This page gathers densities of states near the Fermi level for 12 crystals that contain germanium. None of these numbers are measured. They come from LDA calculations run in PySCF 2.15.1. Structure relaxation was done beforehand, using rev-vdW-DF2. We list the mean atomic mass for reference. It is obtained from the formula alone.

| crystal | mean atomic mass (u) | DOS within 0.2 eV of the Fermi level (states/eV per atom) |
|---|---|---|
| GaGe2SbTe5 (P3m1) | 108.3 | 0.29 |
| GePbTeC (P3m1) | 104.9 | 0.23 |
| GeH4 (Pmma) | 15.3 | 0.14 |
| GePbBi2 (R3m) | 174.4 | 0.50 |
| Ge2Pb5C3 (P3m1) | 121.7 | 0.28 |
| SiGe2C3 (P3m1) | 34.9 | 0.20 |
| GeSe (NiAs type) | 75.8 | 0.15 |
| GeSn2C (P-6m2) | 80.5 | 0.66 |
| Ge2SnC3 (P3m1) | 50.0 | 0.19 |
| GePbAs2 (R3m) | 107.4 | 0.17 |
| GaInGe2Te5 (P3m1) | 107.5 | 0.37 |
| PtGeSb2Te5 (P3m1) | 127.7 | 0.63 |

The density of states near the Fermi level ranges from 0.14 states/eV per atom for GeH4 up to 0.66 states/eV per atom for GeSn2C. If you compare pairs of crystals, the one with the higher density of states near the Fermi level mostly also has the higher mean atomic mass. Not every pair follows this. For GeSn2C the density of states near the Fermi level is 0.66 states/eV per atom and the mean atomic mass is 80.5 u. For Ge2Pb5C3 they are 0.28 states/eV per atom and 121.7 u. So the higher density of states near the Fermi level here comes with the lower mean atomic mass.